All values in the table were calculated with HSE06@PBE in GPAW and give the ionisation energy, electron affinity and band gap of 11 films that contain selenium. Prior to these calculations, the structures were relaxed with PBEsol.

```
crystal          crystal structure                     film  ionisation energy (eV)  electron affinity (eV)  band gap (eV)
Pb3TeSeS(11-20)               P3m1                   10.9 Å                     4.8                     3.8           1.01
PdPtSe4(010)                P2_1/c                    5.9 Å                     5.8                     4.2           1.64
AlInSe3(11-20)                 R3c                   13.3 Å                     6.5                     4.8           1.65
Bi2Se3(010)                   Pnma                    8.2 Å                     5.9                     4.1           1.81
Zn3TeSe2(110)                    –  12 Å, Te at the surface                     5.6                     3.3           2.27
CdPbSe2(11-20)                R-3m                    4.2 Å                     5.5                     3.2           2.32
ZnCdSe2(11-20)                 R3m                    6.2 Å                     6.2                     3.7           2.54
Bi2SeO2(101)                I4/mmm                    7.4 Å                     5.3                     2.7           2.55
MgCd3Se2S2(010)                 Cm                    8.4 Å                     6.6                     3.9           2.72
La2SeO2(11-20)               P-3m1                    4.0 Å                     5.1                     1.5           3.53
MgSe(110)              zinc blende                   10.5 Å                     6.8                     3.2           3.66
```

Where the band gap is larger, the electron affinity is mostly smaller. Against this tendency, MgCd3Se2S2(010) has a larger band gap than Zn3TeSe2(110) (2.72 eV and 2.27 eV) and still a larger electron affinity (3.9 eV and 3.3 eV). AlInSe3(11-20) and Pb3TeSeS(11-20) also run counter to the trend, with band gap values of 1.65 eV and 1.01 eV but electron affinity values of 4.8 eV and 3.8 eV, respectively, i.e., a larger band gap but a larger electron affinity for AlInSe3(11-20). MgSe(110) has the largest band gap in the table (3.66 eV), and Pb3TeSeS(11-20) has the smallest band gap (1.01 eV).